# Computed change in volume per atom and density of states near the Fermi level for fluorine-doped crystals

Here we report calculated change in volume per atom and density of states near the Fermi level for 13 fluorine-doped crystals. All values come from r2SCAN calculations run in the unnamed plane-wave code.

```
crystal,crystal structure,defect,change in volume (%),DOS within 0.4 eV of the Fermi level (states/eV per atom)
SrCa2Cu3O6,Cmmm,"F-doped, cell of 24 atoms",1.15,0.172
HfC,rock salt,"F-doped, cell of 32 atoms",0.53,0.180
Ba2Nb5O9,P4/mmm,"F-doped, cell of 32 atoms",0.62,0.232
TiIrO4,Cmmm,"F-doped, cell of 24 atoms",1.07,0.306
Nb4O5,P4_2/nmc,"F-doped, cell of 36 atoms",0.72,0.254
Ta3B4,Immm,"F-doped, cell of 35 atoms",1.38,0.251
CaIrO3,Cmcm,"F-doped, cell of 30 atoms",0.56,0.294
SrRuO3,Imma,"F-doped, cell of 30 atoms",0.96,0.303
Ba2IrO4,I4/mmm,"F-doped, cell of 35 atoms",0.85,0.408
WN,WC type,"F-doped, cell of 36 atoms",2.51,0.427
Y2BiO2,I4/mmm,"F-doped, −0.75% biaxial strain in the (001) plane, cell of 25 atoms",-1.65,0.112
HfWO4,Pc,"F-doped, cell of 24 atoms",0.98,0.326
Ti2N,I4_1/amd,"F-doped, cell of 30 atoms",0.36,0.516
```

Comparing the change in volume per atom with the density of states near the Fermi level, no clear trend emerges across these crystals. At the top end of the change in volume per atom values sits F-doped WN with 2.51 %. At the bottom end is F-doped Y2BiO2 with -1.65 %.